Films that contain chlorine: mean nearest-neighbour distance and surface energy

For 13 films that contain chlorine, the mean nearest-neighbour distance and surface energy were calculated with UPET at the PET-OMat-S level and are given in the table.

```
crystal         crystal structure    film  mean nearest-neighbour distance (Å)  surface energy (J/m²)
NaClO4(001)                  Cmcm   3.6 Å                               1.6401                  0.138
Sr2CN2Cl2(010)               C2/m   6.3 Å                               2.0865                  0.426
Ni3P2Cl2(010)                C2/m   4.7 Å                               2.1980                  0.414
CuCl(11-20)              wurtzite   7.4 Å                               2.2550                  0.022
PrClO(100)                 P4/nmm   4.0 Å                               2.5023                  0.417
CdCl2(001)                   Pnnm   3.9 Å                               2.5536                  0.070
CsRbPtCl6(110)              F-43m   7.4 Å                               2.5973                  0.072
Tl2WCl6(110)                Fm-3m  14.2 Å                               2.6045                  0.046
NaCl(110)               rock salt   4.0 Å                               2.6504                  0.268
CsMgCl3(11-20)           P6_3/mmc  11.2 Å                               2.7039                  0.138
CaCl2(010)                   Pnnm  13.0 Å                               2.7183                  0.241
LaCl3(0001)                P6_3/m  10.8 Å                               2.8571                  0.310
RbNaICl(110)                 P4mm   6.5 Å                               2.9196                  0.087
```

No clear relation between the surface energy and the mean nearest-neighbour distance can be seen in this table. With 0.426 J/m², Sr2CN2Cl2(010) has the highest surface energy in the table, while CuCl(11-20) has the lowest, 0.022 J/m².